**Computed bulk modulus and density of crystals of space group P3m1 that contain nitrogen**

The table lists bulk modulus and density for 13 crystals of space group P3m1 that contain nitrogen, all calculated with PET-OMat-S in UPET 0.3.1.

```
crystal,bulk modulus (GPa),density (g/cm³)
WMo3N4,357.52,10.803
VW2CN2,341.48,12.739
TaCr2CN2,318.55,9.814
ZrHfTaN3,269.35,11.866
ZrNb2Mo3N6,263.57,8.258
HfTaCrN3,263.50,12.165
ZrNb2CN2,260.72,7.571
ZrHfNbN3,254.88,9.644
ZrHfTi4N6,254.48,7.248
ZrHfVN3,232.55,9.155
CrWPN,230.43,10.259
ZnSiN2,161.58,4.678
Sc3Al2GaN6,153.56,3.707
```

In most pairs of crystals, the one with the higher density also had the higher bulk modulus. The comparison of CrWPN with ZrNb2Mo3N6 ran the other way. With 10.259 g/cm³ against 8.258 g/cm³, CrWPN had the higher density, yet its bulk modulus of 230.43 GPa was lower than the 263.57 GPa of ZrNb2Mo3N6. Likewise, HfTaCrN3 had a higher density than TaCr2CN2 (12.165 g/cm³ against 9.814 g/cm³), while the bulk modulus of HfTaCrN3 (263.50 GPa) was lower than that of TaCr2CN2 (318.55 GPa). Of the crystals listed, 3 contain tungsten. Their mean bulk modulus was 309.81 GPa, that of the others 243.27 GPa. Going down the group in ZrHfVN3 232.55 GPa, ZrHfNbN3 254.88 GPa, ZrHfTaN3 269.35 GPa, the bulk modulus increased at every step. The highest bulk modulus was found for WMo3N4, at 357.52 GPa. The lowest bulk modulus was that of Sc3Al2GaN6, at 153.56 GPa. Whether every crystal listed here can actually be made was not established by these calculations. Some are known only as calculated structures.